The table lists ionisation energy, band gap and electron affinity for 14 films with (11-20) faces. All values were calculated with PBE in CP2K 2026.2. All crystal structures had been relaxed with r2SCAN before these calculations.

| crystal | crystal structure | film | ionisation energy (eV) | band gap (eV) | electron affinity (eV) |
|---|---|---|---|---|---|
| Rb2PtC2(11-20) | P-3m1 | 5.5 Å | 1.11 | 0.6 | 0.6 |
| Rb2PdC2(11-20) | P-3m1 | 10.7 Å | 2.30 | 1.0 | 1.3 |
| BaAgBi(11-20) | P6_3/mmc | 4.9 Å | 3.63 | 0.8 | 2.8 |
| AlGa2InSb4(11-20) | R3m | 11.0 Å | 4.54 | 0.6 | 4.0 |
| AlGa2Sb3(11-20) | P3m1 | 8.8 Å | 4.67 | 0.7 | 4.0 |
| SiGe(11-20) | P-6m2 | 7.8 Å, H-capped | 4.81 | 1.5 | 3.3 |
| GaInSb2(11-20) | R3m | 4.5 Å | 4.87 | 1.1 | 3.8 |
| MgCdS2(11-20) | R-3m | 11.4 Å | 5.20 | 0.8 | 4.4 |
| Si2GeSn(11-20) | P3m1 | 4.1 Å, H-capped | 5.28 | 2.8 | 2.5 |
| In2AsP(11-20) | R3m | 4.2 Å | 5.34 | 1.7 | 3.6 |
| Hg5Te2S3(11-20) | R3m | 6.6 Å | 5.37 | 1.2 | 4.2 |
| HgSe(11-20) | wurtzite | 8.9 Å | 5.45 | 0.9 | 4.5 |
| LuGaO3(11-20) | R3c | 8.1 Å | 6.39 | 2.6 | 3.8 |
| Al2O3(11-20) | R3m | 6.0 Å | 6.56 | 4.1 | 2.4 |

Sort the rows by band gap, and the ionisation energy mostly rises along with it. SiGe(11-20) and HgSe(11-20) go against this. SiGe(11-20) has the larger band gap (1.5 eV against 0.9 eV) but the lower ionisation energy (4.81 eV against 5.45 eV).